For 9 crystals that contain copper, the table gives the net spin moment per atom, degree of spin polarisation near the Fermi level and density of states near the Fermi level obtained from PW91 calculations in GPAW 26.7.0. Structures used here come from an earlier relaxation with PBEsol. The column of mean atomic mass needs no calculation, since it follows from the formula.

| crystal | net moment per atom (μB) | degree of spin polarisation (%) | DOS within 0.2 eV of the Fermi level (states/eV per atom) | mean atomic mass (u) |
|---|---|---|---|---|
| CoCu (WC type) | 0.76 | 64.7 | 1.0 | 61 |
| Al3CoCu2 (P4/mmm) | 0.08 | 16.6 | 0.3 | 44 |
| Co2NiCu (Pmm2) | 0.96 | 69.0 | 1.0 | 60 |
| CoCu (R-3m) | 0.77 | 62.9 | 0.9 | 61 |
| ZnCd2CuO4 (P3m1) | 0.07 | 42.5 | 0.4 | 52 |
| CoCuAg2 (Heusler) | 0.39 | 79.4 | 1.5 | 85 |
| CoCu5AgPt (Pmm2) | 0.18 | 57.0 | 0.7 | 85 |
| CoCu (Cm) | 0.76 | 63.5 | 0.9 | 61 |
| Al4CoCu3 (P3m1) | 0.12 | 22.2 | 0.5 | 45 |

Where the density of states near the Fermi level is higher, the net spin moment per atom is usually larger too. With a density of states near the Fermi level of 1.5 states/eV per atom, CoCuAg2 exceeds CoCu (R-3m) (0.9 states/eV per atom) in this respect, yet the net spin moment per atom of CoCuAg2, 0.39 μB, is smaller than that of CoCu (R-3m), 0.77 μB.